We consider 7 crystals of space group Aea2. Their lattice parameter b and lattice parameter c, given in the table, are results of rev-vdW-DF2 calculations carried out in VASP 6.6.1.

```
crystal	b (Å)	c (Å)
SeO2	5.6035	5.79
SI	6.6917	5.07
TeI	7.2752	4.38
SO2	5.7858	6.03
SeI	6.6190	5.06
TeO2	5.5918	5.14
SBr	6.4607	4.95
```

The lattice parameter c and the lattice parameter b tend to move in opposite directions: where the lattice parameter c is larger, the lattice parameter b is mostly smaller. Consider, as a counterexample, SI and SBr. The lattice parameter c is 5.07 Å for SI and 4.95 Å for SBr, whereas the lattice parameter b is 6.6917 Å and 6.4607 Å, so the lattice parameter b of SI is larger despite its larger lattice parameter c. Consider the series SI 6.6917 Å, SeI 6.6190 Å, TeI 7.2752 Å. Only one element is exchanged, moving down a group, yet the lattice parameter b does not change in one direction. Averaged over the 3 crystals that contain oxygen, the lattice parameter b is 5.6604 Å. For the remaining crystals the mean is 6.7616 Å. The lattice parameter b ranges from 5.5918 Å for TeO2 to 7.2752 Å for TeI.